# Calculated elastic constant C11, volume per atom and elastic constant C33 of crystals that contain cadmium

Using SevenNet-l3i5 in SevenNet 0.13.0, we calculated the elastic constant C11, volume per atom and elastic constant C33 of 7 crystals that contain cadmium, and the results are collected in the table below. The mean atomic mass needs no calculation of this kind, as it follows from the formula alone.

| crystal | structure | C11 (GPa) | volume per atom (Å³) | mean atomic mass (u) | C33 (GPa) |
|---|---|---|---|---|---|
| CdHg2PbSe4 | P3m1 | 50.64 | 32.75 | 129.6 | 60 |
| MgCd2Hg3Se6 | P3m1 | 65.86 | 29.95 | 110.4 | 68 |
| MnCdFePb | P4mm | 90.65 | 18.28 | 107.6 | 135 |
| YCd4SbO4 | P4/mmm | 118.29 | 18.66 | 72.4 | 88 |
| CdCu2SnO4 | P-3m1 | 120.56 | 15.18 | 52.8 | 227 |
| MgGa3InCdO8 | R3m | 231.41 | 12.02 | 42.0 | 276 |
| In2CdGeO6 | R3 | 254.52 | 12.52 | 51.1 | 196 |

No crystal in the table has an elastic constant C11 above that of In2CdGeO6, which comes to 254.52 GPa, and none falls below that of CdHg2PbSe4, at 50.64 GPa. On the whole, crystals with a higher mean atomic mass have a lower elastic constant C11, though the rule is not strict. The comparison of In2CdGeO6 with MgGa3InCdO8 goes against the trend. With 51.1 u to 42.0 u, In2CdGeO6 has the higher mean atomic mass, but with 254.52 GPa to 231.41 GPa, its elastic constant C11 is the higher of the two.